Listed are 16 crystals of space group P-43m together with their formation energy, shear modulus and bulk modulus. The values were calculated in UPET with PET-OMat-S. The mean atomic mass in the table is not a result of the calculations but follows directly from the chemical formula.

```
crystal        formation energy (eV/atom)  mean atomic mass (u)  shear modulus (GPa)  bulk modulus (GPa)
Hg4Te3Se                            −0.16                 158.0                 14.3                  35
Si3Bi4                               0.34                 131.5                 16.2                  36
Zr3HfPt4Ge4                         −1.00                 126.9                 56.6                 142
Sc4Au4GeSn3                         −0.75                 116.4                 40.4                  90
PdPtSi                              −0.69                 109.9                 30.8                 172
Cd4TeSe3                            −0.57                 101.8                 14.9                  41
Zr4Co4Sb3P                          −0.77                  83.1                 81.9                 127
Si3Sb4                               0.21                  81.6                 23.8                  43
Ca4GeBr4                            −1.42                  61.4                  3.1                  26
NaAg3Cl4                            −0.92                  61.1                  3.5                  26
Mg3Cu3As4                           −0.14                  56.3                 16.9                  64
Si3As4                              −0.01                  54.8                 40.1                  55
Zn3CdS4                             −0.76                  54.6                 29.1                  64
GaCuSi                               0.10                  53.8                  8.0                  85
V3MnFe4Co4Si4                       −0.46                  48.7                 99.6                 225
Li3CrS4                             −0.95                  25.1                  4.4                  12
```

Taken as a whole, the data suggest that a higher bulk modulus is usually accompanied by a higher shear modulus. An exception is GaCuSi compared with Si3Sb4: its bulk modulus is higher, 85 GPa against 43 GPa, yet its shear modulus, 8.0 GPa, is lower than the 23.8 GPa of Si3Sb4. PdPtSi is a further exception when compared with Sc4Au4GeSn3. Its bulk modulus is higher (172 GPa, compared with 90 GPa for Sc4Au4GeSn3), whereas its shear modulus is lower (30.8 GPa, compared with 40.4 GPa). Of all entries, the shear modulus is highest for V3MnFe4Co4Si4 and lowest for Ca4GeBr4, the values being 99.6 GPa and 3.1 GPa respectively. For Si3As4 40.1 GPa, Si3Sb4 23.8 GPa, Si3Bi4 16.2 GPa, which differ only by one element moving down a group of the periodic table, the shear modulus is smaller at each successive step.